Reading a table of refractive index and lattice parameter b for crystals of space group C222_1 that contain oxygen

Here we look at 7 crystals of space group C222_1 that contain oxygen. For each one, the refractive index and lattice parameter b were computed with PBEsol, using VASP, and the results are collected in the table.

\begin{tabular}{lrr}
\hline
crystal & long-wavelength refractive index & b (Å) \\
\hline
SiO2 & 1.488 & 8.8767 \\
SiGeO4 & 1.606 & 7.0802 \\
NaLiAl2O4 & 1.643 & 7.6868 \\
GeO2 & 1.664 & 9.0211 \\
SnSiO4 & 1.679 & 7.2368 \\
SnO2 & 1.736 & 9.7976 \\
CO2 & 1.800 & 7.1655 \\
\hline
\end{tabular}

Start by finding the ends of the range. CO2 has the highest refractive index in the table, 1.800, and SiO2 has the lowest refractive index, 1.488. The refractive index and the lattice parameter b do not follow each other in any clear way across these crystals. The 3 crystals that contain silicon have a mean refractive index of 1.591. For the others the mean is 1.711.